Results for crystals of space group Imm2, shear modulus and linear thermal expansion coefficient at 300 K

Calculated here with PBEsol in VASP: shear modulus and linear thermal expansion coefficient at 300 K of 7 crystals of space group Imm2, one row per crystal.

```
crystal	shear modulus (GPa)	linear thermal expansion at 300 K (×10⁻⁶/K)
B3PN2	251	2.7
AlIn2Sb3	23	4.6
Al2InP3	41	3.4
Ga2InAs3	36	6.0
AlCuPt	66	11.6
Sc3AlN4	74	6.8
AlIn2As3	31	4.8
```

For this set, shear modulus shows no obvious dependence on linear thermal expansion coefficient at 300 K. Averaged over the 4 crystals that contain indium, the shear modulus is 33 GPa. The remaining crystals average 130 GPa.